# Mean nearest-neighbour distance and density across crystals of space group Pmmm

For 7 crystals of space group Pmmm I calculated the mean nearest-neighbour distance and density with r2SCAN+rVV10, using the unnamed plane-wave code, and collected the results below. Mean atomic mass comes from the formula alone, not from the calculations.

| crystal | mean nearest-neighbour distance (Å) | mean atomic mass (u) | density (g/cm³) |
|---|---|---|---|
| CuAgAuSn | 2.8711 | 121.77 | 11.857 |
| CuPd2Sn | 2.7315 | 98.77 | 10.797 |
| Ti3NbMn4 | 2.5593 | 57.03 | 7.176 |
| Al3NiRu2 | 2.5143 | 56.96 | 7.447 |
| Hf2Pb2N3F3 | 2.2441 | 87.04 | 9.884 |
| ZrHfSn2O8 | 2.0693 | 52.93 | 7.119 |
| TiGe3O8 | 1.8860 | 32.81 | 5.708 |

- As a rule, though with exceptions, the mean nearest-neighbour distance is larger where the mean atomic mass is higher.
- Hf2Pb2N3F3 and Ti3NbMn4 go against this. Hf2Pb2N3F3 has the higher mean atomic mass of the two (87.04 u against 57.03 u), yet its mean nearest-neighbour distance is smaller: 2.2441 Å against 2.5593 Å.
- The mean nearest-neighbour distance runs from 1.8860 Å for TiGe3O8 up to 2.8711 Å for CuAgAuSn.